I computed the volume per atom, density and band gap for 8 crystals that contain lanthanum with r2SCAN, using VASP, and collect the results in the following table. I did not calculate the mean atomic mass. It is fixed by the chemical formula alone.

```
crystal	structure	volume per atom (Å³)	density (g/cm³)	band gap (eV)	mean atomic mass (u)
LaCuO2	R-3m	18.08	5.38	2.779	58.6
La2AlGaO6	R-3	11.35	6.88	4.769	47.1
LaIr3	R-3m	18.60	15.97	0.000	178.9
LaPd2	P6/mmm	22.61	8.61	0.000	117.2
LaSi2	P4_132	22.21	4.86	0.000	65.0
LaScN2	P4/mmm	15.43	5.70	0.000	53.0
LaB4	P4/mbm	11.21	5.39	0.000	36.4
LaAlO3	P-6m2	16.48	4.31	2.022	42.8
```

Crystals with a larger volume per atom mostly have a higher mean atomic mass as well. One counterexample is LaPd2 compared with LaIr3. Its volume per atom is larger (22.61 Å³ versus 18.60 Å³), while its mean atomic mass is lower (117.2 u versus 178.9 u). I find the largest volume per atom for LaPd2 (22.61 Å³) and the smallest for LaB4 (11.21 Å³).